Calculations with PBEsol, carried out in VASP 6.6.1, give the minimum direct gap and formation energy of the 18 crystals that contain boron listed below.

| crystal | structure | minimum direct gap (eV) | formation energy (eV/atom) |
|---|---|---|---|
| AlGa4BN6 | P3m1 | 2.430 | −0.71 |
| Al2BAsP2 | I-4m2 | 0.679 | −0.22 |
| LiBO2 | P2_1/c | 5.519 | −2.45 |
| Al2B3N5 | Cm | 2.977 | −1.14 |
| NaZnBO3 | C2/c | 2.971 | −1.95 |
| AlBN2 | C2 | 2.598 | −1.18 |
| AlGaBN3 | P3m1 | 3.304 | −0.85 |
| AgSnBO4 | I-4 | 0.947 | −1.51 |
| Ga2InBP4 | Pm | 0.363 | −0.16 |
| GaBTeO2 | Cc | 1.129 | −1.20 |
| Ga2B3P5 | Imm2 | 0.601 | −0.25 |
| B6PN5 | P31m | 3.394 | −0.90 |
| Al2GaBP4 | P3m1 | 0.752 | −0.29 |
| Sc4InBN6 | Cm | 1.525 | −1.22 |
| B2AsPO8 | I-4 | 4.838 | −2.09 |
| NaCaBO3 | C2/c | 3.087 | −2.60 |
| GePbB2O6 | R-3 | 4.300 | −2.04 |
| ScBN2 | Pna2_1 | 1.828 | −1.29 |

Where the formation energy is higher, the minimum direct gap is mostly smaller. Compared with AgSnBO4, AlGaBN3 has the higher formation energy (−0.85 eV/atom against −1.51 eV/atom). Even so, its minimum direct gap is larger: 3.304 eV against 0.947 eV. With −0.16 eV/atom, Ga2InBP4 shows the highest formation energy of the set, whereas NaCaBO3, at −2.60 eV/atom, shows the lowest formation energy. These calculations leave open whether each crystal can be made. Several may exist only on paper.